## Crystals of space group P4mm: calculated Young's modulus, density and Debye temperature

For 17 crystals of space group P4mm, the table gives the Young's modulus, density and Debye temperature as we calculate them with PET-OMat-S, using UPET. We add the mean atomic mass from the formula. It is not a result of the calculations.

```
crystal	Young's modulus (GPa)	density (g/cm³)	elastic Debye temperature (K)	mean atomic mass (u)
TaFeNiPt	202.8	14.43	318.0	122.64
ZrInAuPd	58.9	10.68	175.2	127.36
Cr2WMoN2	353.4	10.67	537.7	68.63
Ta2SeSN2	197.7	10.23	378.2	83.49
Al2Ni2PtRu	174.8	10.01	363.1	77.92
AlGaCu2Rh2Ru2	192.6	9.79	382.3	78.97
Co2NiAg	156.0	9.39	359.2	71.11
MnFe2CoNi8	236.8	8.67	487.1	57.93
MnFeCo2Ni2	165.8	8.65	418.7	57.67
Al3CoNiPt	171.3	8.52	392.2	65.61
Al3NiCuIr	197.7	8.41	425.9	65.90
Al6Ni2PtRh3	185.2	8.18	412.1	65.26
ZrTiPb2O6	101.6	7.57	312.7	64.95
Al4CoRh2Ru	270.0	7.52	530.5	59.22
MnAlInNi	147.5	7.35	383.1	63.86
VAlCoCu	171.3	6.72	448.5	50.10
Al3CoNiCu	181.1	5.91	496.1	43.69
```

Of all entries, Cr2WMoN2 shows the highest Debye temperature (537.7 K) and ZrInAuPd the lowest Debye temperature (175.2 K). We see Debye temperature and mean atomic mass move in opposite directions in most rows: a crystal with a higher Debye temperature usually has a lower mean atomic mass. Cr2WMoN2 and MnFeCo2Ni2 go against this tendency: Cr2WMoN2 has the higher Debye temperature (537.7 K against 418.7 K), yet its mean atomic mass is higher, 68.63 u against 57.67 u. For the remaining crystals the mean Debye temperature is 368.8 K, while for the 7 that contain cobalt it is 447.5 K. TaFeNiPt and ZrTiPb2O6 have nearly the same Debye temperature (318.0 K and 312.7 K), but clearly different values of mean atomic mass: 122.64 u and 64.95 u.